We calculated the band gaps for 6 crystals that contain lanthanum and collected the results in the table below. The method was r2SCAN, and the program was VASP. We did not relax the structures in this step. They had already been relaxed with PBEsol. The column with the mean atomic mass was taken from the formulas, not from the calculations.

| crystal | band gap (eV) | mean atomic mass (u) |
|---|---|---|
| LiLaAg2 (P4/mmm) | 0.0 | 90 |
| NaLaZr2O6 (P4/mmm) | 3.7 | 44 |
| LaPt2SiGe (Pmm2) | 0.0 | 126 |
| LaAlSi (I4_1md) | 0.0 | 65 |
| NaLaZr2O6 (Pmm2) | 4.0 | 44 |
| Li3LaBi2 (P-3m1) | 0.3 | 96 |

When we sorted the crystals by mean atomic mass, the band gap mostly went the other way: where the mean atomic mass was higher, the band gap was usually smaller. The trend did not hold for every pair. Li3LaBi2 had the higher mean atomic mass (96 u against 65 u), yet its band gap (0.3 eV) was larger than that of LaAlSi (0.0 eV).